## Calculated c-axis Drude plasma energy and lattice parameter a of crystals of space group I4_1md

For 8 crystals of space group I4_1md, the c-axis Drude plasma energy and lattice parameter a given below were calculated with PBEsol in VASP.

| crystal | c-axis Drude plasma energy (eV) | a (Å) |
|---|---|---|
| WMoN | 4.967 | 4.24 |
| WMoC | 4.593 | 4.27 |
| VMoN | 3.697 | 4.12 |
| TiSiN | 3.273 | 4.17 |
| TiWN | 3.119 | 4.21 |
| TiMoC | 2.412 | 4.22 |
| TiMoN | 2.358 | 4.19 |
| ZrMoC | 2.181 | 4.43 |

At the top of the c-axis Drude plasma energy scale stands WMoN with 4.967 eV, at the bottom ZrMoC with 2.181 eV. Across the table, the lattice parameter a varies without evident dependence on the c-axis Drude plasma energy. Splitting the table into the 3 crystals that contain tungsten and the rest gives a mean c-axis Drude plasma energy of 4.226 eV for the first group and 2.784 eV for the second.